### Crystals of space group Pmmm, longitudinal speed of sound, volume per atom, shear modulus and transverse speed of sound

This entry lists 10 crystals of space group Pmmm together with their longitudinal speed of sound, volume per atom, shear modulus and transverse speed of sound, which I obtained from rigid-ion Morse calculations in LAMMPS.

```
crystal	longitudinal speed of sound (km/s)	volume per atom (Å³)	shear modulus (GPa)	transverse speed of sound (km/s)
ZrSiGeSnO8	8.6	10.68	115.88	4.51
GeSnO4	8.0	10.69	130.13	4.44
TiSiO4	10.3	9.39	128.28	5.58
Zr3GeO8	8.7	12.03	110.92	4.51
BaSrTiSnO6	6.7	13.08	90.87	3.83
Ti2SiSnO8	8.8	10.32	110.56	4.72
ZrGeO4	8.8	11.25	121.72	4.66
BaSrZrSnO6	6.9	14.17	95.18	3.91
BaSrZrTiO6	7.3	13.49	95.28	4.10
Si3SnO8	9.6	9.22	128.50	5.09
```

- I see the volume per atom and the transverse speed of sound moving in opposite directions in most cases: a crystal with a larger volume per atom usually has a lower transverse speed of sound.
- Zr3GeO8 does not fit this: its volume per atom is larger than that of GeSnO4 (12.03 Å³ against 10.69 Å³), yet its transverse speed of sound is higher (4.51 km/s against 4.44 km/s).
- BaSrZrSnO6 has the largest volume per atom in the table, 14.17 Å³, and Si3SnO8 the smallest, 9.22 Å³.
- Mean volume per atom: 13.58 Å³ over the 3 crystals that contain strontium, 10.51 Å³ over the rest.